Volume per atom and bulk modulus for a set of crystals that contain nitrogen

Here are 14 crystals that contain nitrogen with their volume per atom and bulk modulus, all calculated with PET-OMat-S in UPET 0.3.1.

| crystal | volume per atom (Å³) | bulk modulus (GPa) |
|---|---|---|
| ScInN2 (R3m) | 15.4 | 127.1 |
| ScAl2In2N5 (R3m) | 13.6 | 144.4 |
| Y2AlGa3N6 (P1) | 13.3 | 149.2 |
| YSc3InN5 (Cmmm) | 12.6 | 174.5 |
| Ti2Mo2CN (Imm2) | 12.7 | 184.1 |
| Sc2Al2InN5 (R3m) | 10.6 | 200.8 |
| Zr6C5N (C2/m) | 12.9 | 217.9 |
| Zr2Ti2VN5 (R3m) | 10.5 | 248.6 |
| ZrHf4NbN6 (P3m1) | 11.6 | 253.3 |
| Hf3Nb3CN5 (P3m1) | 11.5 | 262.2 |
| HfTaNbN3 (P2_1/m) | 11.2 | 275.5 |
| ZrTa2Nb2N5 (R-3m) | 11.2 | 282.3 |
| Nb4VN5 (P-6m2) | 10.6 | 315.4 |
| ZrNbW2N4 (Pmm2) | 10.8 | 330.5 |

The bulk modulus ranges from 127.1 GPa for ScInN2 up to 330.5 GPa for ZrNbW2N4. As a rule, though not a strict one, a crystal with a higher bulk modulus has a smaller volume per atom. Compare Hf3Nb3CN5 with Sc2Al2InN5. The bulk modulus is 262.2 GPa for Hf3Nb3CN5 and 200.8 GPa for Sc2Al2InN5. The volume per atom is 11.5 Å³ and 10.6 Å³. So Hf3Nb3CN5 has the higher bulk modulus and yet the larger volume per atom. Averaged over the crystals that contain niobium, 6 in all, the bulk modulus is 286.5 GPa. For the rest it is 180.8 GPa.